The table lists the change in volume per atom and distance to the site's neighbours of 20 point defects in crystals that contain germanium. All values were calculated with PBEsol in Quantum ESPRESSO 7.5.

| crystal | crystal structure | defect | change in volume (%) | mean distance to neighbours (Å) |
|---|---|---|---|---|
| Si5Ge | P2/m | N-doped, cell of 24 atoms | -5.33 | 2.047 |
| SiGe | C2/m | Co-doped, cell of 32 atoms | -1.34 | 2.209 |
| Fe3Ge | Cu3Au type | 25% Si | -1.33 | 2.506 |
| Zr3Ge3N8 | R-3m | 8.33% Nb | -0.29 | 1.963 |
| GeSnTeSe | Pmm2 | 12.5% Cu, −0.75% biaxial strain in the (001) plane | -0.23 | 2.636 |
| Ti2SiGe | P-6m2 | 25% As | -0.01 | 2.577 |
| Si4Ge3Sn3 | R3m | 25% P | 0.04 | 2.491 |
| Si5Ge2 | R-3m | 25% Ga | 0.21 | 2.424 |
| Co4Si3Ge | R3 | 6.25% Ni | 0.25 | 2.544 |
| SiGe2C | R3m | 12.5% Ga | 0.63 | 2.261 |
| Ti2Pt2SiGe | Pmn2_1 | Ga-doped, cell of 24 atoms | 0.65 | 2.618 |
| Zn2GeSnO6 | R3 | Al-doped, cell of 40 atoms | 0.71 | 1.885 |
| SiGe5N8 | Pm | 20% Al | 0.73 | 1.857 |
| Si2GeSn | P-4m2 | 25% Mg, +2% biaxial strain in the (001) plane | 0.85 | 2.591 |
| CoNiSiGe | Pmm2 | 25% Cu | 1.31 | 2.433 |
| Si5GeN8 | Pm | Al-doped, cell of 28 atoms | 1.66 | 1.823 |
| Cu2GeO4 | I4_1/amd | Sb-doped, cell of 28 atoms | 3.13 | 2.199 |
| Si3GeO8 | Cmmm | F-doped, cell of 24 atoms | 3.60 | 1.999 |
| SiGeSn2 | R3m | 25% Sb | 3.83 | 2.760 |
| GeSn | wurtzite | 25% Sb | 7.27 | 2.864 |

There is no clear link between the change in volume per atom and the distance to the site's neighbours in this set. No crystal in the table has a change in volume per atom above that of GeSn with 25% Sb, which is 7.27 %. No crystal has one below that of N-doped Si5Ge, which is -5.33 %.